Calculations with PBE+D4 in CP2K were carried out for 9 crystals of space group P-43m. The table lists the resulting mean nearest-neighbour distance, density and band gap.

| crystal | mean nearest-neighbour distance (Å) | density (g/cm³) | band gap (eV) |
|---|---|---|---|
| Hg4TeSe3 | 2.7128 | 7.8 | 0.0 |
| Hg4Te3Se | 2.7633 | 7.7 | 0.0 |
| Zn4Te3O | 2.2987 | 5.8 | 0.0 |
| Al3GaSb4 | 2.6645 | 4.5 | 0.5 |
| Zn4S3O | 2.1567 | 4.4 | 1.1 |
| B4SbP3 | 2.0081 | 4.2 | 0.9 |
| BaNaIn3P4 | 2.6743 | 4.0 | 0.0 |
| NaCaIn3P4 | 2.6555 | 3.7 | 0.6 |
| Al3GaP4 | 2.3592 | 2.8 | 1.7 |

Hg4Te3Se came out with the largest mean nearest-neighbour distance, 2.7633 Å. At the other end, B4SbP3 gave 2.0081 Å. A larger band gap mostly went together with a smaller mean nearest-neighbour distance. Against the tendency, Al3GaSb4 shows a larger band gap than Zn4Te3O (0.5 eV vs. 0.0 eV), while its mean nearest-neighbour distance is larger (2.6645 Å vs. 2.2987 Å).

Band gaps from PBE+D4 tended to fall short of measured gaps.